Formation energy, minimum direct gap, volume per atom and effective electron mass of crystals that contain lithium

This table contains 11 crystals that contain lithium. Their formation energy, minimum direct gap, volume per atom and effective electron mass were not taken from experiment but calculated with r2SCAN in VASP.

```
crystal             formation energy (eV/atom)  minimum direct gap (eV)  volume per atom (Å³)  electron mass (mₑ)
LiAlSe2 (R3m)                          −1.1427                     1.34                  23.0                0.21
Li2TaNbO6 (Pmm2)                       −2.8058                     3.05                  12.3                0.59
K2LiSbI6 (Fm-3m)                       −1.1862                     2.45                  41.8                0.37
LiGaSiO4 (C2/m)                        −2.5118                     4.37                   9.4                0.43
SrLiZrNbO6 (F-43m)                     −3.1454                     2.89                  13.3                0.51
NaLiTa2Se6 (Amm2)                      −0.8476                     1.49                  34.4                0.78
Li3SbO4 (P-43n)                        −1.8871                     3.06                  10.9                0.54
Li6ZnS4 (P6_3mc)                       −1.3797                     3.51                  16.0                0.37
LiNbS3 (R3c)                           −1.1200                     1.29                  19.4                0.76
LiIn3P2Te2 (P-4m2)                     −0.5600                     1.13                  29.1                0.12
LiGaO2 (Pna2_1)                        −2.2522                     3.92                  10.8                0.42
```

For most crystals in the table, a larger minimum direct gap is accompanied by a smaller volume per atom. One deviation is found for K2LiSbI6 and LiNbS3. The minimum direct gap is 2.45 eV for K2LiSbI6 and 1.29 eV for LiNbS3, while the volume per atom is 41.8 Å³ and 19.4 Å³, so the volume per atom of K2LiSbI6 is larger despite its larger minimum direct gap. Likewise, a larger minimum direct gap is obtained for Li6ZnS4 than for Li2TaNbO6 (3.51 eV against 3.05 eV), while the volume per atom of Li6ZnS4, at 16.0 Å³, is larger than the 12.3 Å³ computed for Li2TaNbO6.